### Crystals that contain hafnium: calculated density and mean nearest-neighbour distance

For 9 crystals that contain hafnium, the density and mean nearest-neighbour distance were calculated with PBEsol using GPAW, and the results are collected in the table below. Note on the mean atomic mass: it follows from the composition and is not an output of the calculations.

```
crystal	structure	mean atomic mass (u)	density (g/cm³)	mean nearest-neighbour distance (Å)
HfSi3O8	Fmm2	32.56	2.61	1.65
Y2HfTiO7	Cm	46.92	5.10	1.94
HfSnO4	P-42_1m	60.20	8.08	2.07
Hf2TiN2O	I4/mmm	74.81	11.41	2.18
Hf2TiTaNbC5	Imm2	73.88	10.87	2.21
Zr3HfN4	Pm-3m	63.52	9.05	2.27
HfCo6Si3Ge3	P-6m2	64.17	8.68	2.39
HfW3Si4	Pmm2	105.29	11.49	2.55
HfGe2	Cmcm	107.92	10.26	2.67
```

As a rule, though not in every case, the mean nearest-neighbour distance is larger where the mean atomic mass is higher. Compare Hf2TiN2O with Zr3HfN4: the former has the higher mean atomic mass, at 74.81 u against 63.52 u, but its mean nearest-neighbour distance of 2.18 Å is smaller than the 2.27 Å of Zr3HfN4.